Calculated longitudinal speed of sound and basal-plane Drude plasma energy of crystals that contain carbon

Here we report calculated longitudinal speed of sound and basal-plane Drude plasma energy for 16 crystals that contain carbon. All values come from PBEsol calculations run in the unnamed plane-wave code.

| crystal | structure | longitudinal speed of sound (km/s) | basal-plane Drude plasma energy (eV) |
|---|---|---|---|
| TiNbC2 | P4/mmm | 9.53 | 5.89 |
| Ti2NbCN2 | I4mm | 9.41 | 7.89 |
| MoC | WC type | 9.03 | 4.45 |
| V2CN | P-6m2 | 8.86 | 3.83 |
| AlMoC2 | P-6m2 | 8.12 | 5.14 |
| TaNbMoC3 | I4mm | 7.66 | 7.14 |
| NbAlC2 | P3m1 | 7.64 | 2.60 |
| Zr2TaC2N | P3m1 | 7.42 | 5.61 |
| Nb3CN | R3m | 7.24 | 5.21 |
| Mo2GeC | P-6m2 | 7.18 | 3.61 |
| ZrHfC2 | P4/mmm | 7.02 | 3.25 |
| HfVWC3 | P3m1 | 6.91 | 4.73 |
| HfTaC2 | P4/mmm | 6.50 | 6.41 |
| ZrHfAsC | P4/mmm | 5.83 | 5.50 |
| Ta2VWC2 | P3m1 | 5.80 | 4.28 |
| WGeC2 | P-4m2 | 5.58 | 6.20 |

We find no clear relation between the basal-plane Drude plasma energy and the longitudinal speed of sound in this table. The mean longitudinal speed of sound is 6.10 km/s among the 3 entries that contain tungsten and 7.80 km/s among those that do not.